# Volume per atom and density of states near the Fermi level for a set of crystals of space group P6/mmm that contain zinc

We calculated the volume per atom and density of states near the Fermi level of 10 crystals of space group P6/mmm that contain zinc. The method was PBE, and the program was GPAW. The results fill the table below.

| crystal | volume per atom (Å³) | DOS within 0.2 eV of the Fermi level (states/eV per atom) |
|---|---|---|
| Zn4CuRu | 13.774 | 0.4 |
| YZn3C2 | 13.089 | 0.4 |
| Zn2Bi | 21.923 | 0.4 |
| Zn4NiCu | 13.253 | 0.3 |
| Zn | 15.533 | 0.3 |
| CaZn5 | 17.768 | 0.4 |
| Zn4FeCu | 13.566 | 0.5 |
| LiZn2 | 15.208 | 0.3 |
| CaZn2 | 21.941 | 0.7 |
| YZn5 | 17.089 | 0.3 |

The volume per atom and the density of states near the Fermi level vary here without a clear connection. 3 crystals in the table contain copper. Their mean volume per atom is 13.531 Å³. For the rest, it is 17.507 Å³.